**On the volume per atom and density of crystals of two elements**

Calculations with PBE in VASP 6.6.1 yield the volume per atom and density for 12 crystals of two elements. These values make up the table. The formula alone fixes the mean atomic mass listed in the table.

```
crystal   structure  volume per atom (Å³)  mean atomic mass (u)  density (g/cm³)
Be2S         P4/mmm                  12.7                  16.7              2.2
Si2C3        P4/mmm                  10.6                  18.4              2.9
AlO2         P6_422                  10.2                  19.7              3.2
LiAl5        P4/mmm                  16.6                  23.6              2.4
BiO5          F-43m                  10.6                  48.2              7.6
SiAs4         P-43m                  21.9                  65.6              5.0
Sr3Y     Cu3Au type                  47.7                  87.9              3.1
RhRu2        P4/mmm                  14.8                 101.7             11.4
MgW       CsCl type                  17.1                 104.1             10.1
Tl2S      CdI2 type                  32.7                 146.9              7.5
W3Mo2         P-6m2                  18.1                 148.7             13.6
Hf6F             P1                  20.1                 155.7             12.9
```

Crystals with a higher mean atomic mass tend to have a larger volume per atom as well. One exception is W3Mo2. Its mean atomic mass of 148.7 u exceeds the 87.9 u of Sr3Y, but its volume per atom (18.1 Å³) is smaller than that of Sr3Y (47.7 Å³).

A further exception appears when MgW is compared with SiAs4. Here MgW shows the higher mean atomic mass (104.1 u against 65.6 u). Yet its volume per atom of 17.1 Å³ is smaller than the 21.9 Å³ found for SiAs4. Of all crystals in the table, Sr3Y has the largest volume per atom, at 47.7 Å³. The smallest volume per atom belongs to AlO2, at 10.2 Å³.

The volumes from PBE usually exceed the measured values slightly. This makes the calculated densities slightly too low.